The table lists the change in volume per atom and distance to the site's neighbours of 17 point defects in crystals that contain arsenic, calculated with PBEsol in the unnamed code.

| crystal | crystal structure | defect | change in volume (%) | mean distance to neighbours (Å) |
|---|---|---|---|---|
| In3AsP2 | Cm | 8.33% Ru | -2.46 | 2.2852 |
| Zn2AsHO5 | P-1 | Si-doped, cell of 36 atoms | -1.88 | 1.6420 |
| TlBAsP | R3m | 25% Ge | -1.64 | 2.1894 |
| ScMnAsO | P4/nmm | Hf-doped, cell of 32 atoms | -0.86 | 2.0916 |
| Ga6In2Sb3As5 | P3m1 | Se-doped, cell of 48 atoms | -0.59 | 2.6495 |
| Ga2InSb2As | P3m1 | Sn-doped, cell of 24 atoms | -0.45 | 2.7054 |
| Ga5SbAs4 | Cm | Si-doped, cell of 30 atoms | -0.38 | 2.3839 |
| InAs | I-4m2 | 12.5% Cd, −3% biaxial strain in the (001) plane | -0.26 | 2.5811 |
| Ga5As4P | Cm | Si-doped, cell of 50 atoms | -0.17 | 2.3726 |
| Mg2Si2AsP3 | C2 | 16.7% S | 0.15 | 2.4383 |
| Al4As3P | Amm2 | Sn-doped, cell of 64 atoms | 0.56 | 2.5906 |
| In2SbAs | P3m1 | Te-doped, cell of 36 atoms | 0.77 | 2.9052 |
| GaAs | wurtzite | Cl-doped, cell of 48 atoms | 1.42 | 2.6863 |
| Al2GaIn2As5 | R3m | Pb-doped, cell of 30 atoms | 1.59 | 2.7354 |
| Ga7As3P4 | R3 | In-doped, cell of 28 atoms | 1.66 | 2.5476 |
| Ga2CuAsSe2 | I-4m2 | Br-doped, cell of 30 atoms | 1.79 | 2.6366 |
| ZnGeAs2 | I-42d | Bi-doped, cell of 32 atoms | 2.78 | 2.7447 |

As a tendency, crystals whose change in volume per atom is larger also have a larger distance to the site's neighbours. An exception is In-doped Ga7As3P4: its change in volume per atom is larger than that of Sn-doped Ga2InSb2As (1.66 % against -0.45 %), yet its distance to the site's neighbours is smaller (2.5476 Å against 2.7054 Å). Mg2Si2AsP3 with 16.7% S and Se-doped Ga6In2Sb3As5 form another exception. Although the change in volume per atom of Mg2Si2AsP3 with 16.7% S is larger (0.15 % against -0.59 %), its distance to the site's neighbours is smaller (2.4383 Å against 2.6495 Å). Of the crystals listed, Te-doped In2SbAs has the largest distance to the site's neighbours, at 2.9052 Å, and Si-doped Zn2AsHO5 the smallest distance to the site's neighbours, at 1.6420 Å.